Longitudinal speed of sound, refractive index and band gap computed for crystals of space group C2/m

The table below lists the longitudinal speed of sound, refractive index and band gap of 8 crystals of space group C2/m, all calculated with PBEsol in the unnamed code. Calculations of this kind do not show whether all of these crystals can be made, and some of them exist only on paper.

| crystal | longitudinal speed of sound (km/s) | long-wavelength refractive index | band gap (eV) |
|---|---|---|---|
| ZrIn2F6 | 2.41 | 1.8 | 2.66 |
| Na3ClF2 | 4.63 | 1.5 | 4.87 |
| Mg6TeSe5 | 5.16 | 2.7 | 1.36 |
| LaMg2TaO6 | 5.75 | 2.1 | 3.10 |
| CaMgCdO3 | 5.86 | 2.0 | 1.70 |
| MgZn4O5 | 6.69 | 2.2 | 1.37 |
| YGa4N5 | 6.83 | 3.0 | 1.50 |
| Sc4AlInN6 | 8.83 | 3.0 | 0.89 |

On the whole, crystals with a higher refractive index also tend to have a higher longitudinal speed of sound, although the trend is not without exceptions. Mg6TeSe5 and CaMgCdO3 run against this tendency. Although the refractive index of Mg6TeSe5 is higher, 2.7 as against 2.0, its longitudinal speed of sound (5.16 km/s) is lower than that of CaMgCdO3 (5.86 km/s).